**Calculated Fermi velocity, density of states near the Fermi level and maximum atomic spin moment of crystals that contain tin**

For 14 crystals that contain tin, the table gives the Fermi velocity, density of states near the Fermi level and maximum atomic spin moment. These are calculated values, obtained with PBEsol in FLEUR MaX-R8.1. The crystal structures were relaxed beforehand with r2SCAN.

| crystal | mean Fermi velocity (×10⁵ m/s) | DOS within 0.2 eV of the Fermi level (states/eV per atom) | max. spin moment of an atom (μB) |
|---|---|---|---|
| MnAu2Sn (Heusler) | 8.386 | 0.30 | 4.02 |
| MnAg2Sn (Heusler) | 7.070 | 0.34 | 3.99 |
| MnPd2Sn (Heusler) | 6.532 | 0.46 | 3.95 |
| MnPt2Sn (Heusler) | 6.608 | 0.51 | 3.88 |
| Fe2PtSn (F-43m) | 4.377 | 0.57 | 2.92 |
| Fe2IrSn (F-43m) | 3.653 | 0.61 | 2.92 |
| Fe2RuSn (F-43m) | 3.081 | 0.67 | 2.88 |
| Fe2CoSn (F-43m) | 3.221 | 0.74 | 2.76 |
| Fe2NiSn (F-43m) | 3.355 | 0.77 | 2.76 |
| CoCu2Sn (Heusler) | 3.629 | 0.83 | 0.92 |
| VRh2Sn (I4/mmm) | 2.219 | 0.91 | 1.18 |
| Mn3Sn (Cu3Au type) | 1.941 | 0.96 | 3.12 |
| CoAu2Sn (Heusler) | 2.266 | 1.30 | 1.64 |
| CuRu2Sn (Heusler) | 2.881 | 1.60 | 0.00 |

On the whole, a larger maximum atomic spin moment goes with a lower density of states near the Fermi level, but not in every case. The trend does not hold for Mn3Sn and Fe2CoSn. With 3.12 μB against 2.76 μB, Mn3Sn has the larger maximum atomic spin moment, and still its density of states near the Fermi level, at 0.96 states/eV per atom, is higher than that of Fe2CoSn, at 0.74 states/eV per atom. Comparing CoAu2Sn with CoCu2Sn gives a further exception. The maximum atomic spin moment is larger for CoAu2Sn (1.64 μB against 0.92 μB), but the density of states near the Fermi level of CoAu2Sn is higher (1.30 states/eV per atom against 0.83 states/eV per atom). If we split the table, the 5 crystals that contain manganese come to a mean maximum atomic spin moment of 3.79 μB, compared with 2.00 μB for the remaining ones. In this table, MnAu2Sn has the largest maximum atomic spin moment, at 4.02 μB, and CuRu2Sn the smallest, at 0.00 μB.